Listed below are 6 sheets that contain tellurium with their ionisation energy and minimum direct gap. All values were calculated with rSCAN, using VASP 6.6.1. Before these calculations, each structure was relaxed using PBEsol.

```
crystal,ionisation energy (eV),minimum direct gap (eV)
GeSnBi4Te8,5.06,1.066
As2Te3,4.63,1.157
WMoTe4,4.95,1.275
Bi3SbTe6,5.42,1.324
GaIn2Te3,5.65,1.913
GaTe,5.54,2.201
```

As a rule, though with exceptions, a crystal with a larger minimum direct gap here also has a higher ionisation energy. Not every pair follows the tendency. As2Te3 has a larger minimum direct gap than GeSnBi4Te8 (1.157 eV and 1.066 eV), but its ionisation energy is lower (4.63 eV and 5.06 eV). The ionisation energy ranges from 4.63 eV for As2Te3 to 5.65 eV for GaIn2Te3.